Density of states near the Fermi level, band gap and volume per atom, calculated for crystals that contain phosphorus

Below are 12 crystals that contain phosphorus with their density of states near the Fermi level, band gap and volume per atom. All values were calculated with r2SCAN using the unnamed plane-wave code.

<table>
<tr><th>crystal</th><th>DOS within 0.2 eV of the Fermi level (states/eV per atom)</th><th>band gap (eV)</th><th>volume per atom (Å³)</th></tr>
<tr><td>BaSrPCl (P4/mmm)</td><td>0.06</td><td>0.000</td><td>31.713</td></tr>
<tr><td>Sr4Ga2PN (Amm2)</td><td>0.42</td><td>0.000</td><td>28.577</td></tr>
<tr><td>AlSb4As3P2 (I-4m2)</td><td>0.37</td><td>0.000</td><td>28.146</td></tr>
<tr><td>Ga3Sb2P (P3m1)</td><td>0.03</td><td>0.000</td><td>25.900</td></tr>
<tr><td>GeSnP2 (I-42d)</td><td>0.22</td><td>0.000</td><td>22.755</td></tr>
<tr><td>In5As2PN2 (R3m)</td><td>0.10</td><td>0.000</td><td>22.356</td></tr>
<tr><td>Au3PS4 (I-42m)</td><td>0.03</td><td>0.000</td><td>21.044</td></tr>
<tr><td>TaAsP (C2/m)</td><td>0.08</td><td>0.000</td><td>16.920</td></tr>
<tr><td>TaP (WC type)</td><td>0.14</td><td>0.000</td><td>15.781</td></tr>
<tr><td>NbCrW2P2 (P4mm)</td><td>0.45</td><td>0.000</td><td>14.524</td></tr>
<tr><td>WP (WC type)</td><td>0.36</td><td>0.000</td><td>14.460</td></tr>
<tr><td>LiCu2P2 (I4/mmm)</td><td>0.19</td><td>0.000</td><td>14.121</td></tr>
</table>

The largest volume per atom belongs to BaSrPCl and the smallest volume per atom to LiCu2P2. The density of states near the Fermi level does not follow the volume per atom in any clear way here. Not all of these crystals need be makeable, as calculations of this kind do not show that, and some exist only on paper.